The table lists bulk modulus, longitudinal speed of sound, mean nearest-neighbour distance and minimum optical phonon frequency for 11 crystals of four elements, calculated with PET-OMat-S in UPET.

| crystal | bulk modulus (GPa) | longitudinal speed of sound (km/s) | mean nearest-neighbour distance (Å) | min. optical phonon at Γ (cm⁻¹) |
|---|---|---|---|---|
| ZnCr4CoO8 (F-43m) | 170.63 | 7.463 | 2.01 | 176.95 |
| K2WSnO6 (Fm-3m) | 153.63 | 6.877 | 2.15 | 123.96 |
| YSc2AlN4 (Cm) | 167.42 | 8.294 | 2.15 | 166.72 |
| CoPd3Pt2Si3 (Pm) | 166.49 | 4.502 | 2.41 | 55.73 |
| V2Pd2Si3Ge (Pm) | 141.70 | 5.963 | 2.45 | 120.85 |
| SrTiZnNi2 (Amm2) | 51.77 | 3.747 | 2.50 | 70.96 |
| NiMoSiGe (Pmm2) | 167.04 | 5.486 | 2.55 | 31.42 |
| Al6Co3AgPt2 (P-3m1) | 153.17 | 4.944 | 2.57 | 54.29 |
| K3Na3Cu6As4 (Cm) | 24.37 | 3.140 | 2.71 | 42.24 |
| GeSnSeS (R3m) | 33.96 | 3.488 | 2.72 | 62.68 |
| MgPb2Se2S (P3m1) | 49.79 | 3.522 | 2.89 | 43.91 |

Of all entries, MgPb2Se2S shows the largest mean nearest-neighbour distance (2.89 Å) and ZnCr4CoO8 the smallest (2.01 Å). Longitudinal speed of sound and mean nearest-neighbour distance tend to move in opposite directions here. Crystals with a higher longitudinal speed of sound mostly show a smaller mean nearest-neighbour distance. NiMoSiGe and CoPd3Pt2Si3 do not follow this tendency. NiMoSiGe has the higher longitudinal speed of sound (5.486 km/s against 4.502 km/s), but its mean nearest-neighbour distance is larger (2.55 Å against 2.41 Å). Likewise, Al6Co3AgPt2 has a higher longitudinal speed of sound than SrTiZnNi2 (4.944 km/s against 3.747 km/s) and yet a mean nearest-neighbour distance that is larger (2.57 Å against 2.50 Å).